Every value in the table below is a calculated one: UPET was used with PET-MAD-S 1.6 to obtain the Debye temperature and elastic constant C44 of 11 crystals that contain carbon.

```
crystal      structure  elastic Debye temperature (K)  C44 (GPa)
TaC        zinc blende                            366         87
WMoC              P3m1                            446        113
Zr3C2            P-3m1                            454         47
HfWMoC2            R3m                            458        149
Hf4CN3           Pm-3m                            491        118
Zr2Hf2CN2        I-4m2                            511        127
Nb2W2CN3          P3m1                            608        218
NbC          NiAs type                            650        131
VMoC2             R-3m                            694        185
TaV2CN2           P3m1                            759        192
TiVC2           P4/mmm                            870        141
```

The elastic constant C44 ranges from 47 GPa for Zr3C2 up to 218 GPa for Nb2W2CN3. A higher Debye temperature and a higher elastic constant C44 tend to go together in these crystals, even if not every crystal fits the pattern. TiVC2 and Nb2W2CN3 are an example that does not fit. Although the Debye temperature of TiVC2 is higher (870 K, versus 608 K for Nb2W2CN3), its elastic constant C44 is lower (141 GPa, versus 218 GPa). Zr2Hf2CN2 and HfWMoC2 likewise do not follow this pattern. With 511 K, Zr2Hf2CN2 has a higher Debye temperature than HfWMoC2, which has 458 K, but the elastic constant C44 of Zr2Hf2CN2 (127 GPa) is lower than that of HfWMoC2 (149 GPa). If we separate out the 3 crystals that contain vanadium, their elastic constant C44 averages 173 GPa, against 124 GPa for the others. A similar Debye temperature does not guarantee a similar elastic constant C44. Zr3C2 has 454 K and HfWMoC2 has 458 K, yet their elastic constant C44 values are 47 GPa and 149 GPa.